Results for crystals of space group Fm-3m: elastic constant C44 and refractive index

The following table gives calculated values for 7 crystals of space group Fm-3m: the elastic constant C44 and refractive index, obtained with PBEsol in VASP.

| crystal | C44 (GPa) | long-wavelength refractive index |
|---|---|---|
| Cs2SnF6 | 5.70 | 1.46 |
| Sr6HfO8 | 56.35 | 1.91 |
| Sr2ScTaO6 | 83.79 | 2.18 |
| Ca2OsH6 | 40.17 | 2.18 |
| Sr2CaMoO6 | 16.57 | 2.19 |
| Sr2ScNbO6 | 82.08 | 2.23 |
| Cs2AgAsCl6 | 11.89 | 2.31 |

Comparing the elastic constant C44 with the refractive index, no clear pattern appears in these data.